### Calculated band gap, formation energy and density of crystals that contain gallium

We report here the band gap, formation energy and density of 17 crystals that contain gallium, as calculated at the AM05 level in SIESTA.

```
crystal,structure,band gap (eV),formation energy (eV/atom),density (g/cm³)
AlGaIn2Te2Se2,C2,0.00,-0.250,5.4
LiMgGa2Ge2,P3m1,0.00,-0.152,4.8
Al6GaSbAs6,Cm,1.22,-0.353,3.9
GaNi5P,P4/mmm,0.00,-0.477,8.3
GaInCu2O4,P-3m1,0.39,-1.192,6.2
AlGaH6,Imma,0.89,0.105,1.7
AlGaIn2Te4,I222,0.00,-0.152,5.9
Ga3SbP2,P3m1,0.00,-0.240,4.7
GaIn3Te4,I-42m,0.00,-0.281,6.2
Ga2CS,R3m,0.86,-0.049,4.7
GaIn5Sb3As3,Cm,0.00,-0.152,5.5
CaAl2Ga2,P-3m1,0.00,-0.149,3.5
YScGaN3,P3m1,0.72,-1.426,5.8
GaIn3Te2Se2,C2,0.00,-0.367,5.9
Y2Ga3N5,R-3m,1.20,-0.828,6.6
AlGa3O6,R3,3.10,-2.147,5.8
Ga4PN3,P-43m,0.00,-0.379,5.4
```

The highest formation energy in the table is that of AlGaH6 (0.105 eV/atom), and the lowest is that of AlGa3O6 (-2.147 eV/atom). Crystals with a higher density generally have a lower formation energy. The comparison of AlGaIn2Te4 with Al6GaSbAs6 runs counter to this trend. Although AlGaIn2Te4 has the higher density of the two (5.9 g/cm³ against 3.9 g/cm³), its formation energy is higher (-0.152 eV/atom against -0.353 eV/atom). A similar density does not imply a similar formation energy: AlGaIn2Te4 and AlGa3O6, at 5.9 g/cm³ and 5.8 g/cm³, have formation energies of -0.152 eV/atom and -2.147 eV/atom respectively.